### The distance to the site's neighbours and change in volume per atom of point defects in crystals that contain indium

For 9 point defects in crystals that contain indium, the distance to the site's neighbours and change in volume per atom were calculated with PBE+D3(BJ) in VASP. The values are collected in the following table.

| crystal | crystal structure | defect | mean distance to neighbours (Å) | change in volume (%) |
|---|---|---|---|---|
| In3Ag7 | P3m1 | 11.1% Sn | 3.005 | 0.527 |
| In4TeSeS2 | R3m | Bi-doped, cell of 32 atoms | 2.923 | −0.387 |
| InSe | P6_3/mmc | Pb-doped, cell of 32 atoms | 2.864 | 1.136 |
| GaIn3Te4 | P3m1 | Cd-doped, cell of 32 atoms | 2.801 | −0.975 |
| Ga3InS4 | P3m1 | Cl-doped, cell of 32 atoms | 2.741 | 0.804 |
| Ga3InSe3S | P3m1 | 16.7% Hg | 2.679 | 0.035 |
| Ga3InTe2Se2 | P3m1 | Sb-doped, cell of 32 atoms | 2.631 | −1.147 |
| Ga3InTe4 | P3m1 | S-doped, cell of 32 atoms | 2.554 | −1.565 |
| GaIn3Se3S | P3m1 | P-doped, −1.5% biaxial strain in the (0001) plane, cell of 32 atoms | 2.353 | −1.835 |

The change in volume per atom ranges from −1.835 % for P-doped GaIn3Se3S to 1.136 % for Pb-doped InSe. A crystal with a larger distance to the site's neighbours usually also has a larger change in volume per atom, with some exceptions.

The trend does not hold for Bi-doped In4TeSeS2 and Cl-doped Ga3InS4. Although the distance to the site's neighbours of Bi-doped In4TeSeS2 is larger, at 2.923 Å compared with 2.741 Å, its change in volume per atom is smaller: −0.387 % against 0.804 %. Of the crystals in the table, 6 contain gallium. Their mean change in volume per atom is −0.780 %, against 0.425 % for the others.